Debye temperature, elastic constant C33 and maximum zone-centre phonon frequency without LO shift across crystals that contain tin

The Debye temperature, elastic constant C33 and maximum zone-centre phonon frequency without LO shift in this table came from MACE-MPA-0+D3(BJ) calculations run in MACE 0.3.16, one for each of the 8 crystals that contain tin.

| crystal | structure | elastic Debye temperature (K) | C33 (GPa) | max. phonon at Γ, no LO shift (cm⁻¹) |
|---|---|---|---|---|
| Sn3N4 | P6_3/m | 326.97 | 238 | 730.12 |
| Hf2SiSnO8 | I-4m2 | 413.62 | 430 | 933.69 |
| Ce2SnO6 | P-3m1 | 436.96 | 241 | 531.58 |
| HfAl2SnO6 | P4/mmm | 619.02 | 346 | 874.97 |
| HfGe2SnO8 | I-4 | 491.31 | 270 | 754.19 |
| Ce2CdSnO6 | R3 | 282.39 | 61 | 594.69 |
| ZrGe2SnO6 | R3m | 378.86 | 121 | 714.45 |
| ZnCdSn2O6 | R3 | 363.48 | 180 | 602.65 |

For maximum zone-centre phonon frequency without LO shift, the range ran from 531.58 cm⁻¹ for Ce2SnO6 up to 933.69 cm⁻¹ for Hf2SiSnO8. When we lined up elastic constant C33 against maximum zone-centre phonon frequency without LO shift, the crystals with a higher elastic constant C33 mostly had a higher maximum zone-centre phonon frequency without LO shift too, though not in every case.

One exception was Ce2SnO6 against ZrGe2SnO6. Ce2SnO6 had the higher elastic constant C33 (241 GPa against 121 GPa), yet its maximum zone-centre phonon frequency without LO shift was lower, 531.58 cm⁻¹ against 714.45 cm⁻¹. Among the 3 crystals that contain hafnium, the average maximum zone-centre phonon frequency without LO shift was 854.28 cm⁻¹, against 634.70 cm⁻¹ among all the others.